### Table of minimum optical phonon frequency, maximum zone-centre phonon frequency without LO shift and formation energy for crystals that contain germanium

The table lists the minimum optical phonon frequency, maximum zone-centre phonon frequency without LO shift and formation energy of 11 crystals that contain germanium, as calculated with PBE in VASP 6.6.1. The mean atomic mass is not a calculated result but follows from the formula.

```
crystal     structure  min. optical phonon at Γ (cm⁻¹)  max. phonon at Γ, no LO shift (cm⁻¹)  mean atomic mass (u)  formation energy (eV/atom)
ZrGeO4         P4/mmm                          -532.66                                 652.4                 37.98                       -2.07
GeC2O6           C222                          -253.40                                1153.3                 21.41                       -0.91
ZrTiGe2O6       Fm-3m                          -249.19                                 857.3                 38.03                       -2.04
HfTiGe2O6        Pmm2                          -166.37                                 807.9                 46.76                       -2.27
Si2GeSn            Pm                            40.63                                 437.4                 61.88                        0.09
SiGe3           P-6m2                            49.75                                 440.8                 61.49                        0.03
Si14GePb        P-42m                            66.82                                 476.3                 42.06                        0.09
Ti2GeO6            C2                            75.08                                 939.8                 29.37                       -2.56
Na2CdGe         F-43m                            98.07                                 180.4                 57.75                       -0.10
MgGeP2          I-42d                           105.96                                 372.0                 39.72                       -0.33
W2MoSi4Ge2         C2                           130.18                                 390.2                 80.14                       -0.17
```

Among the listed crystals, the maximum zone-centre phonon frequency without LO shift is highest for GeC2O6, at 1153.3 cm⁻¹, and lowest for Na2CdGe, at 180.4 cm⁻¹. A tendency can be seen for the maximum zone-centre phonon frequency without LO shift to be lower in crystals whose mean atomic mass is higher. An exception is found for SiGe3 and MgGeP2: the mean atomic mass of SiGe3 is higher (61.49 u against 39.72 u), yet its maximum zone-centre phonon frequency without LO shift is higher (440.8 cm⁻¹ against 372.0 cm⁻¹). Likewise, Si2GeSn is found to have a higher mean atomic mass than Na2CdGe (61.88 u and 57.75 u, respectively), yet a maximum zone-centre phonon frequency without LO shift that is higher (437.4 cm⁻¹ and 180.4 cm⁻¹). Averaged over the 5 crystals that contain oxygen, the maximum zone-centre phonon frequency without LO shift is 882.1 cm⁻¹. For the remaining crystals, the average is 382.9 cm⁻¹. The phonon frequencies are tabulated with imaginary ones written as negative. Any negative value thus shows that this form of the structure is not stable.